Computed volume per atom and density across crystals of two elements

The table below lists the volume per atom and density of 15 crystals of two elements, calculated with EAM in LAMMPS 22 Jul 2025. The mean atomic mass is not a calculated result. It follows directly from the formula.

```
crystal   structure  volume per atom (Å³)  density (g/cm³)  mean atomic mass (u)
TiAl          P-6m2                 17.17             3.62                    37
Ag3Au         P-6m2                 17.04            12.68                   130
Cu3Pt         Fm-3m                 12.03            13.31                    96
AuPd2          Immm                 15.46            14.67                   137
WMo5           P2/m                 15.71            11.69                   111
TiAl3    Cu3Au type                 16.61             3.22                    32
Al3Pt        P4/mmm                 15.60             7.35                    69
Au3Mo         Fm-3m                 17.18            16.60                   172
TiCo      CsCl type                 14.18             6.25                    53
Fe2W       P6_3/mmc                 12.80            12.78                    99
FeCo4        I4/mmm                 11.24             8.62                    58
CuPt3          Cmmm                 13.93            19.34                   162
Au3Pd          C2/m                 16.40            17.65                   174
TaCu      CsCl type                 14.54            13.96                   122
Al3Ag          Cmmm                 16.65             4.71                    47
```

Volume per atom ranges from 11.24 Å³ for FeCo4 up to 17.18 Å³ for Au3Mo. Sorting by volume per atom does not bring the densities into any recognisable pattern. Density is the mean atomic mass divided by the volume per atom. With mass in u and volume in Å³, multiplying by 1.6605 gives g/cm³. Averaged over the 3 crystals that contain copper, the volume per atom is 13.50 Å³, against 15.50 Å³ for the rest. For TiAl and Au3Mo, volume per atom is almost identical at 17.17 Å³ and 17.18 Å³, whereas density differs clearly, at 3.62 g/cm³ and 16.60 g/cm³.